# Minimum direct gap and electron affinity of films that contain antimony

We calculated the minimum direct gap and electron affinity of 10 films that contain antimony with revTPSS in VASP, and the results are listed below. The structures used here come from an earlier relaxation with r2SCAN.

| crystal | crystal structure | film | minimum direct gap (eV) | electron affinity (eV) |
|---|---|---|---|---|
| In3Sb2As(010) | Imm2 | 20.3 Å | 0.22 | 4.4 |
| PtSbAs(001) | P2_13 | 6.2 Å | 0.38 | 4.5 |
| B3SbAs2(11-20) | P3m1 | 7.0 Å | 0.71 | 4.7 |
| Al4GaSb5(100) | Imm2 | 8.7 Å | 0.79 | 4.1 |
| AlGa2In2Sb5(11-20) | R3m | 9.0 Å | 1.04 | 3.9 |
| Al2InSb2As(010) | Cm | 8.7 Å | 1.12 | 4.0 |
| AlGa4Sb2As3(11-20) | R3m | 8.3 Å | 1.22 | 4.0 |
| AlInSbP(11-20) | R3m | 8.5 Å | 1.28 | 4.0 |
| InSb(11-20) | wurtzite | 4.6 Å | 1.45 | 3.6 |
| Al5SbAs3P(11-20) | R3m | 4.0 Å | 2.07 | 3.7 |

Of all the crystals in the table, Al5SbAs3P(11-20) has the largest minimum direct gap at 2.07 eV, while In3Sb2As(010) has the smallest minimum direct gap at 0.22 eV. The minimum direct gap and the electron affinity mostly pull in opposite directions here: a larger minimum direct gap usually comes with a smaller electron affinity. B3SbAs2(11-20) goes against this: its minimum direct gap is larger than that of In3Sb2As(010) (0.71 eV against 0.22 eV), yet its electron affinity is larger (4.7 eV against 4.4 eV). On average, the minimum direct gap is 1.25 eV for the 6 crystals that contain aluminium and 0.69 eV for the rest.